For 6 crystals of three elements, we worked out the formation energy, transverse speed of sound and Young's modulus. The method was rSCAN, and the program was GPAW 26.7.0. The table shows the values.

| crystal | structure | formation energy (eV/atom) | transverse speed of sound (km/s) | Young's modulus (GPa) |
|---|---|---|---|---|
| RbKTe | half-Heusler | −1.168 | 1.4 | 15.4 |
| CsLiSe | P4/nmm | −1.347 | 1.7 | 31.0 |
| NaLiS | half-Heusler | −1.322 | 2.9 | 39.5 |
| Al4AsP3 | I-42m | −0.740 | 4.3 | 126.5 |
| TiPdGe | half-Heusler | −0.671 | 2.8 | 148.5 |
| TiNiGe | half-Heusler | −0.750 | 3.7 | 237.5 |

The transverse speed of sound is highest for Al4AsP3, at 4.3 km/s. It is lowest for RbKTe, at 1.4 km/s. There is a trend in the table. Crystals with a higher transverse speed of sound tend to have a higher Young's modulus. NaLiS does not fit the trend when compared with TiPdGe. It has the higher transverse speed of sound of the two (2.9 km/s and 2.8 km/s). However, its Young's modulus is lower (39.5 GPa and 148.5 GPa).